Results for films with (110) faces that contain chlorine: band gap, mean nearest-neighbour distance, surface energy and electron affinity

For 7 films with (110) faces that contain chlorine, we calculated band gap, mean nearest-neighbour distance, surface energy and electron affinity with PBEsol as implemented in GPAW 26.7.0, and the results are collected below.

```json
[
  {"crystal": "RbCl(110)", "crystal structure": "CsCl type", "film": "13.7 Å", "band gap (eV)": 4.34, "mean nearest-neighbour distance (Å)": 3.34, "surface energy (J/m²)": 0.2, "electron affinity (eV)": 1.154},
  {"crystal": "CsRbCl2(110)", "crystal structure": "P4/mmm", "film": "6.7 Å", "band gap (eV)": 4.61, "mean nearest-neighbour distance (Å)": 3.28, "surface energy (J/m²)": 0.1, "electron affinity (eV)": 1.143},
  {"crystal": "Cs2NaInCl6(110)", "crystal structure": "Fm-3m", "film": "11.1 Å", "band gap (eV)": 2.99, "mean nearest-neighbour distance (Å)": 2.73, "surface energy (J/m²)": 0.2, "electron affinity (eV)": 3.847},
  {"crystal": "CsLi2Cl3(110)", "crystal structure": "Cmcm", "film": "14.6 Å", "band gap (eV)": 5.35, "mean nearest-neighbour distance (Å)": 2.51, "surface energy (J/m²)": 0.1, "electron affinity (eV)": 1.609},
  {"crystal": "Na3Li3I2Cl4(110)", "crystal structure": "P2/m", "film": "10.4 Å", "band gap (eV)": 3.31, "mean nearest-neighbour distance (Å)": 2.49, "surface energy (J/m²)": 0.3, "electron affinity (eV)": 2.535},
  {"crystal": "LiCl(110)", "crystal structure": "rock salt", "film": "12.6 Å", "band gap (eV)": 5.12, "mean nearest-neighbour distance (Å)": 2.46, "surface energy (J/m²)": 0.4, "electron affinity (eV)": 1.497},
  {"crystal": "CuCl(110)", "crystal structure": "zinc blende", "film": "16.9 Å", "band gap (eV)": 1.37, "mean nearest-neighbour distance (Å)": 2.25, "surface energy (J/m²)": -0.2, "electron affinity (eV)": 4.045}
]
```

At one end of the band gap range we find CsLi2Cl3(110) with 5.35 eV, and at the other end CuCl(110) with 1.37 eV. As a rule, crystals with a larger electron affinity here have a smaller band gap, though not every pair follows it. Look at CsLi2Cl3(110) and RbCl(110) to see that the rule is not strict: CsLi2Cl3(110) has a larger electron affinity (1.609 eV against 1.154 eV), but a larger band gap (5.35 eV against 4.34 eV). Among the crystals that contain lithium, 3 in number, the mean band gap is 4.59 eV. For the other crystals it is 3.33 eV.